# Computed density, volume per atom and shortest interatomic distance across crystals with the diamond structure

Calculated with PBE in the unnamed plane-wave code, the density, volume per atom and shortest interatomic distance of 7 crystals with the diamond structure are collected in the table below.

```
crystal  density (g/cm³)  volume per atom (Å³)  shortest distance (Å)
B                   2.16                  8.31                  1.754
Cu                  5.51                 19.17                  2.317
Ru                  8.27                 20.30                  2.362
Rh                  8.16                 20.98                  2.389
Ge                  5.04                 23.91                  2.495
Li                  0.45                 25.61                  2.560
Te                  4.57                 46.39                  3.112
```

The shortest interatomic distance follows the volume per atom rank for rank across the whole table. At 3.112 Å, the shortest interatomic distance of Te is the largest in the set, and at 1.754 Å, that of B is the smallest.